The product of resistivity and mean free path and transverse speed of sound of 12 crystals that contain lead were calculated with PBEsol in VASP and are gathered in the table that follows.

```json
[
  {"crystal": "InCuPb2 (P4/mmm)", "resistivity × mean free path (×10⁻¹⁶ Ω m²)": 9.483, "transverse speed of sound (km/s)": 1.0},
  {"crystal": "AlPb3 (Cu3Au type)", "resistivity × mean free path (×10⁻¹⁶ Ω m²)": 8.407, "transverse speed of sound (km/s)": 1.0},
  {"crystal": "AgPb (P4/nmm)", "resistivity × mean free path (×10⁻¹⁶ Ω m²)": 10.094, "transverse speed of sound (km/s)": 1.1},
  {"crystal": "YPb3 (Cu3Au type)", "resistivity × mean free path (×10⁻¹⁶ Ω m²)": 10.042, "transverse speed of sound (km/s)": 1.1},
  {"crystal": "NaPb3 (Cu3Au type)", "resistivity × mean free path (×10⁻¹⁶ Ω m²)": 9.567, "transverse speed of sound (km/s)": 1.2},
  {"crystal": "LiRuPb2 (Heusler)", "resistivity × mean free path (×10⁻¹⁶ Ω m²)": 13.892, "transverse speed of sound (km/s)": 1.2},
  {"crystal": "CaPb3 (Cu3Au type)", "resistivity × mean free path (×10⁻¹⁶ Ω m²)": 21.279, "transverse speed of sound (km/s)": 1.4},
  {"crystal": "PtPb (NiAs type)", "resistivity × mean free path (×10⁻¹⁶ Ω m²)": 9.914, "transverse speed of sound (km/s)": 1.5},
  {"crystal": "Li2InPb (Heusler)", "resistivity × mean free path (×10⁻¹⁶ Ω m²)": 10.119, "transverse speed of sound (km/s)": 1.6},
  {"crystal": "CaPb (P4/mmm)", "resistivity × mean free path (×10⁻¹⁶ Ω m²)": 14.152, "transverse speed of sound (km/s)": 1.7},
  {"crystal": "La3PbC (Pm-3m)", "resistivity × mean free path (×10⁻¹⁶ Ω m²)": 26.230, "transverse speed of sound (km/s)": 2.3},
  {"crystal": "Co3PbN (Pm-3m)", "resistivity × mean free path (×10⁻¹⁶ Ω m²)": 11.209, "transverse speed of sound (km/s)": 2.5}
]
```

Sorting the table by transverse speed of sound shows the product of resistivity and mean free path changing in the same direction in most cases, if not in all. Not every pair follows it, however. For Co3PbN the transverse speed of sound is 2.5 km/s and for CaPb3 it is 1.4 km/s, so Co3PbN has the higher transverse speed of sound, but its product of resistivity and mean free path of 11.209 ×10⁻¹⁶ Ω m² is smaller than the 21.279 ×10⁻¹⁶ Ω m² found for CaPb3.